Films with (110) faces: mean nearest-neighbour distance and surface energy

The table below lists the mean nearest-neighbour distance and surface energy of 10 films with (110) faces, all calculated with PET-OMat-S in UPET.

```
crystal       crystal structure    film  mean nearest-neighbour distance (Å)  surface energy (J/m²)
Na2Se(110)         antifluorite  14.5 Å                                 2.91                    0.3
Ca3BN3(110)              P4/mmm   5.1 Å                                 1.88                    0.6
Nb2PtRu(110)             P4/mmm   6.0 Å                                 2.70                    2.2
Li2AlAg(110)              F-43m  11.0 Å                                 2.65                    0.8
TaNbRu2(110)             P4/mmm   4.3 Å                                 2.61                    2.3
ZrCo2Sn(110)            Heusler   4.4 Å                                 2.47                    1.4
GaAs(110)           zinc blende   8.2 Å                                 2.47                    0.5
ScAuGe(110)        half-Heusler   8.9 Å                                 2.68                    1.3
LiPd(110)             CsCl type   6.2 Å                                 2.54                    1.0
Al7Co(110)                 P2/m   4.8 Å                                 2.56                    0.7
```

For surface energy, the extremes are TaNbRu2(110) at 2.3 J/m² and Na2Se(110) at 0.3 J/m², the former being the highest and the latter the lowest in the set. Sorting by surface energy does not bring the mean nearest-neighbour distance into any recognisable order here.